**Calculated longitudinal speed of sound, Young's modulus and density for a set of crystals that contain phosphorus**

The table below collects the longitudinal speed of sound, Young's modulus and density of 14 crystals that contain phosphorus, all of which were calculated at the PET-OMAD-S level with UPET.

\begin{tabular}{lrrrr}
\hline
crystal & structure & longitudinal speed of sound (km/s) & Young's modulus (GPa) & density (g/cm³) \\
\hline
InBPN & P3m1 & 6.511 & 167.88 & 5.152 \\
Li3PSe2S2 & P-42m & 4.073 & 28.25 & 2.741 \\
B4Sb2AsP & R3m & 6.560 & 203.22 & 5.388 \\
Al2AsP & P2\_1/m & 6.120 & 85.78 & 2.967 \\
ZrP & rock salt & 6.197 & 155.48 & 5.663 \\
AlIn3Sb2P2 & Amm2 & 4.161 & 62.67 & 4.965 \\
K2AuP & Cmcm & 2.751 & 26.58 & 4.671 \\
K3P & P6\_3/mmc & 3.561 & 16.94 & 1.803 \\
NaPF6 & Fm-3m & 3.913 & 24.94 & 2.290 \\
Sc4SbP3 & Pm-3m & 6.256 & 130.02 & 4.139 \\
GaIn2P3 & P3m1 & 4.964 & 86.60 & 4.591 \\
Al5GaPN5 & P3m1 & 8.754 & 216.62 & 3.593 \\
Ga2In2Sb3P & P-42m & 3.830 & 59.40 & 5.468 \\
AlIn4BBi4P2 & C222 & 3.355 & 50.73 & 6.597 \\
\hline
\end{tabular}

The highest Young's modulus in the set belongs to Al5GaPN5 (216.62 GPa), and the lowest to K3P (16.94 GPa). Taken together, the entries show the longitudinal speed of sound growing with the Young's modulus in most cases, so that a higher Young's modulus mostly goes with a higher longitudinal speed of sound. One departure from the trend concerns AlIn4BBi4P2 and NaPF6. Although the Young's modulus of AlIn4BBi4P2 is higher, at 50.73 GPa compared with 24.94 GPa, its longitudinal speed of sound is lower, 3.355 km/s against 3.913 km/s. Likewise, K2AuP has a higher Young's modulus than K3P, with 26.58 GPa against 16.94 GPa, but its longitudinal speed of sound of 2.751 km/s is nonetheless lower than that of K3P, which is 3.561 km/s.

These calculations leave open whether each of the crystals can be made, and several of them have so far existed only on paper.